Listed are 10 crystals of space group Im-3m and their formation energy and density of states near the Fermi level. The calculations used PBE and were carried out in GPAW 26.7.0.

| crystal | formation energy (eV/atom) | DOS within 0.2 eV of the Fermi level (states/eV per atom) |
|---|---|---|
| Y3ScAu4 | -0.86 | 0.63 |
| Al3FeCo4 | -0.45 | 0.38 |
| Y3Mg4Sc | -0.08 | 1.29 |
| Fe5Co3 | -0.07 | 0.40 |
| NbW7 | -0.04 | 0.44 |
| Fe7Co | -0.02 | 0.75 |
| Ta7Nb | 0.01 | 1.41 |
| Fe5Ni3 | 0.05 | 1.44 |
| Ti7Nb | 0.09 | 2.18 |
| NbIn7 | 0.21 | 0.86 |

The density of states near the Fermi level mostly follows the formation energy. A higher formation energy usually comes with a higher density of states near the Fermi level. Not every crystal fits. Fe5Co3 has the higher formation energy (-0.07 eV/atom, against -0.86 eV/atom for Y3ScAu4) but the lower density of states near the Fermi level (0.40 states/eV per atom, against 0.63 states/eV per atom).